Work function, density of states near the Fermi level and surface energy in a set of films that contain copper

This section reports calculated work function, density of states near the Fermi level and surface energy for 8 films that contain copper. All values come from PBEsol calculations carried out in GPAW 26.7.0.

```
crystal        crystal structure    film  work function (eV)  DOS within 0.2 eV of the Fermi level (states/eV per atom)  surface energy (J/m²)
TiAlCoCu(110)               Pmm2   4.4 Å                4.60                                                        1.0                  1.723
ZnCu2(100)                I4/mmm   6.6 Å                4.29                                                        0.4                  1.698
Ca2CuO3(010)                Immm   3.8 Å                4.04                                                        0.6                  1.192
Al2Cu(001)                  Immm  12.4 Å                4.03                                                        0.3                  1.135
CuAu2(001)                  C2/c  11.4 Å                5.19                                                        0.3                  1.095
Cu2As(100)                P4/nmm   7.5 Å                4.90                                                        0.5                  1.041
CuSe2(100)                  Pnnm  12.5 Å                5.03                                                        0.5                  0.528
MgCuSe2(100)              Pmn2_1   8.0 Å                5.82                                                        0.6                  0.371
```

Of the crystals listed, TiAlCoCu(110) has the highest surface energy, at 1.723 J/m², and MgCuSe2(100) the lowest surface energy, at 0.371 J/m². Crystals with a higher surface energy tend, on the whole, to have a smaller work function. One departure from the trend involves TiAlCoCu(110) and Al2Cu(001). The surface energy is 1.723 J/m² for TiAlCoCu(110) and 1.135 J/m² for Al2Cu(001), whereas the work function is 4.60 eV and 4.03 eV respectively, so the work function of TiAlCoCu(110) is larger despite its higher surface energy.